This page lists the band gap, electron affinity and ionisation energy of 8 films with (100) faces. I calculated all values with optB86b-vdW in VASP. Structure relaxation was done earlier with PBEsol, and I kept those structures here.

| crystal | crystal structure | film | band gap (eV) | electron affinity (eV) | ionisation energy (eV) |
|---|---|---|---|---|---|
| NaN3(100) | C2/m | 8.9 Å | 4.0 | 1.621 | 5.65 |
| PbCl2(100) | Pnma | 11.3 Å | 2.8 | 3.102 | 5.92 |
| Si2Ge3Sn(100) | I-4m2 | 6.1 Å, H-capped | 1.0 | 3.560 | 4.59 |
| Pb5TeSe4(100) | C2/m | 18.9 Å | 0.5 | 4.117 | 4.62 |
| ZnCd4Se2S3(100) | Imm2 | 8.2 Å | 1.6 | 4.380 | 6.02 |
| YVO4(100) | I4_1/amd | 7.1 Å | 3.1 | 4.389 | 7.48 |
| Ga2O3(100) | C2/m | 6.0 Å | 2.3 | 4.949 | 7.23 |
| TiO2(100) | P4_2/mnm | 9.2 Å | 2.4 | 5.441 | 7.87 |

The largest electron affinity in the table belongs to TiO2(100) (5.441 eV), the smallest to NaN3(100) (1.621 eV). I see a general tendency for a higher ionisation energy to go with a larger electron affinity. One case against the trend: for NaN3(100) the ionisation energy is 5.65 eV and the electron affinity is 1.621 eV, for Si2Ge3Sn(100) the ionisation energy is 4.59 eV and the electron affinity is 3.560 eV. The higher ionisation energy here comes with the smaller electron affinity. Of the entries, 3 contain oxygen. Their mean electron affinity is 4.926 eV, while the other crystals come to 3.356 eV.